## Calculated density of states near the Fermi level, volume per atom and formation energy of crystals of space group I4/mmm

The following table presents calculated values of the density of states near the Fermi level, volume per atom and formation energy for 14 crystals of space group I4/mmm. The calculations were performed in VASP 6.6.1 with LDA. The mean atomic mass requires no calculation. It is obtained from the formula of each crystal.

```
crystal   DOS within 0.2 eV of the Fermi level (states/eV per atom)  mean atomic mass (u)  volume per atom (Å³)  formation energy (eV/atom)
Ti2MoCN2                                                      0.430                  38.6                 9.447                       -1.40
HfNb2CN2                                                      0.388                  67.4                10.826                       -1.35
ZrHf4N5                                                       0.299                  87.5                11.212                       -2.21
Sc2BC2                                                        0.365                  24.9                11.273                       -0.64
Nb4N3                                                         0.390                  59.1                11.483                       -1.39
Hf4TaC5                                                       0.186                  95.5                11.732                       -0.98
Zr4TaC5                                                       0.206                  60.6                12.165                       -0.89
WSi2                                                          0.083                  80.0                13.243                       -0.43
AlCuPt2                                                       0.237                 120.2                13.390                       -0.73
W2Si3                                                         0.565                  90.4                13.486                       -0.20
VAl3                                                          0.203                  33.0                14.090                       -0.29
Ba2IrO4                                                       0.490                  75.8                14.649                       -2.32
Au3Pt                                                         0.329                 196.5                16.165                        0.03
TaNb2W2                                                       0.739                 146.9                16.461                       -0.06
```

There is no evident relation in this table between the density of states near the Fermi level of a crystal and its volume per atom.